We calculated the bulk modulus and electron mean free path at 300 K of 9 crystals that contain palladium with r2SCAN. The calculations were run in the unnamed code. The results are in the table.

| crystal | bulk modulus (GPa) | electron mean free path at 300 K (nm) |
|---|---|---|
| PdPtGe (I-4m2) | 175.46 | 22.2 |
| CuPd (CsCl type) | 172.95 | 34.9 |
| AlPd (CsCl type) | 170.52 | 14.5 |
| AuPd (P4/mmm) | 170.15 | 42.5 |
| InAuPd2 (P-3m1) | 127.34 | 13.5 |
| PdSb (NiAs type) | 115.42 | 7.6 |
| PdTe (NiAs type) | 104.39 | 4.8 |
| InAuPdSn (P3m1) | 100.94 | 7.8 |
| SrPdGe3 (I4mm) | 79.85 | 7.6 |

In the table, the electron mean free path at 300 K ranges from 4.8 nm for PdTe to 42.5 nm for AuPd. So AuPd has the longest electron mean free path at 300 K and PdTe the shortest electron mean free path at 300 K. The bulk modulus and the electron mean free path at 300 K tend to rise together. A crystal with a higher bulk modulus usually has a longer electron mean free path at 300 K too. An exception is PdPtGe. Its bulk modulus is higher than that of AuPd, at 175.46 GPa against 170.15 GPa. Its electron mean free path at 300 K is shorter, though, at 22.2 nm against 42.5 nm. A similar bulk modulus does not mean a similar electron mean free path at 300 K. CuPd and AlPd have 172.95 GPa and 170.52 GPa for bulk modulus. For electron mean free path at 300 K they have 34.9 nm and 14.5 nm.